Below are the minimum direct gap, electron affinity and ionisation energy of 7 films that contain chlorine. All values come from calculations with HSE06 in Quantum ESPRESSO 7.5. Relaxation of the crystal structures had been done beforehand with PBE.

| crystal | crystal structure | film | minimum direct gap (eV) | electron affinity (eV) | ionisation energy (eV) |
|---|---|---|---|---|---|
| LaCl3(0001) | P6_3/m | 8.8 Å | 5.831 | 2.286 | 8.1 |
| KNa2Cl3(110) | – | 8 Å, Na at the surface | 4.597 | 2.309 | 6.9 |
| Rb2KCl3(110) | – | 8 Å, Rb at the surface | 5.224 | 0.931 | 6.2 |
| CsAg2Cl3(001) | – | 11 Å, Ag at the surface | 2.621 | 5.224 | 7.8 |
| CsCl(001) | – | 11 Å, Cs at the surface | 5.748 | 0.927 | 6.7 |
| KCl(110) | – | 8 Å, K at the surface | 5.265 | 1.124 | 6.4 |
| Si3Cl(111) | – | 10 Å, H-capped, Cl at the surface | 2.254 | 4.685 | 6.3 |

At 5.831 eV, the minimum direct gap of LaCl3(0001) is the largest in the set. That of Si3Cl(111), 2.254 eV, is the smallest. Taken over the whole table, a smaller electron affinity is mostly found together with a larger minimum direct gap. An exception is LaCl3(0001) against Rb2KCl3(110): LaCl3(0001) has the larger minimum direct gap of the two (5.831 eV against 5.224 eV), yet its electron affinity of 2.286 eV is larger than that of Rb2KCl3(110) (0.931 eV).